Results for crystals of space group R3m, density, elastic constant C13 and elastic constant C12

For 12 crystals of space group R3m I computed the density, elastic constant C13 and elastic constant C12 with PET-MAD-S 1.6 in UPET, and the results are collected in the table below.

\begin{tabular}{lrrr}
\hline
crystal & density (g/cm³) & C13 (GPa) & C12 (GPa) \\
\hline
Sb2CS & 5.8 & 9.68 & 52 \\
GePb5C2 & 9.1 & 25.43 & 30 \\
Si4Ge7Sn3 & 4.7 & 33.40 & 41 \\
CuGeAsSe & 5.5 & 36.70 & 48 \\
BaHfSiCl & 5.9 & 43.32 & 47 \\
Zn2Cd2HgS5 & 5.1 & 44.51 & 50 \\
GaAgSn & 7.8 & 56.83 & 53 \\
Cu5SeS4 & 4.9 & 72.84 & 76 \\
Y2ScInN4 & 6.1 & 80.88 & 95 \\
TiVWC & 9.4 & 135.30 & 136 \\
ZrHf4CN4 & 12.2 & 148.00 & 114 \\
ZrNb4C2N3 & 7.7 & 202.68 & 181 \\
\hline
\end{tabular}

Of all the entries, ZrNb4C2N3 shows the highest elastic constant C13 (202.68 GPa) and Sb2CS the lowest (9.68 GPa). On the whole, a higher elastic constant C13 goes along with a higher elastic constant C12 in this set. This does not hold for BaHfSiCl and Sb2CS: the elastic constant C13 of BaHfSiCl is higher (43.32 GPa compared with 9.68 GPa), but its elastic constant C12 is lower, 47 GPa against 52 GPa. The mean elastic constant C13 is 143.85 GPa over the 3 crystals that contain nitrogen and 50.89 GPa over the others.